### Computed lattice parameter a, density of states near the Fermi level, density and formation energy for crystals of space group P3m1 that contain carbon

You'll find 8 crystals of space group P3m1 that contain carbon listed below together with their lattice parameter a, density of states near the Fermi level, density and formation energy, each calculated with r2SCAN+rVV10 using VASP 6.6.1. Calculations of this kind can't tell us whether all of these crystals can actually be made, and some of them exist only on paper.

| crystal | a (Å) | DOS within 0.2 eV of the Fermi level (states/eV per atom) | density (g/cm³) | formation energy (eV/atom) |
|---|---|---|---|---|
| ZrHf3Al2C2 | 3.2687 | 0.3 | 8.800 | -0.806 |
| TiTaNb2C2 | 3.1099 | 0.6 | 8.795 | -0.634 |
| ZrNb3Al2C2 | 3.1528 | 0.4 | 6.123 | -0.633 |
| TaNb2MoC2 | 3.1167 | 0.3 | 9.878 | -0.510 |
| Si3C | 3.3946 | 0.2 | 2.731 | 0.278 |
| NbSi2C3 | 2.8691 | 0.3 | 4.703 | 0.439 |
| SiSn3C2 | 3.2543 | 0.3 | 6.011 | 0.464 |
| Ge3C | 3.6014 | 0.1 | 5.573 | 0.569 |

Of all the crystals here, Ge3C has the largest lattice parameter a (3.6014 Å) and NbSi2C3 the smallest (2.8691 Å). In most cases a higher density of states near the Fermi level goes with a smaller lattice parameter a, although there are exceptions. ZrNb3Al2C2 goes against this: its density of states near the Fermi level is higher than that of NbSi2C3 (0.4 states/eV per atom against 0.3 states/eV per atom), yet its lattice parameter a is larger (3.1528 Å against 2.8691 Å). Split the table into the 4 crystals that contain niobium and the rest, and the mean lattice parameter a is 3.0621 Å in the first group and 3.3798 Å in the second.